**Calculated formation energies for a set of crystals that contain tungsten**

Here we give the formation energies for 9 crystals that contain tungsten. These are calculated values, obtained with PBE+D3(BJ) in GPAW 26.7.0. Unlike the other columns, the mean atomic mass comes from the formula alone, not from the calculations.

```
crystal    structure  mean atomic mass (u)  formation energy (eV/atom)
Re2WSnTe8         Pm                   141                        0.07
W2Te3Se           Pm                   138                       -0.17
Au2WS4         P-42m                   101                       -0.22
W2TeSe3        P-6m2                   122                       -0.42
ReW2MoSe8       P3m1                   107                       -0.47
TiNbW2Se8       P3m1                    95                       -0.73
WMo3SeS7        P3m1                    65                       -0.96
Ti2WMoS8        P3m1                    53                       -1.12
NbWMo2O8          P1                    50                       -2.00
```

At the two ends of the formation energy range stand Re2WSnTe8, at the top with 0.07 eV/atom, and NbWMo2O8, at the bottom with -2.00 eV/atom. There is a general trend for the mean atomic mass and the formation energy to rise together, although it does not hold for every crystal. W2TeSe3 goes against the trend when set beside Au2WS4. Its mean atomic mass is higher, 122 u against 101 u, while its formation energy is lower, -0.42 eV/atom against -0.22 eV/atom. Mean formation energy: -1.14 eV/atom for the 4 crystals that contain molybdenum, -0.29 eV/atom for all others.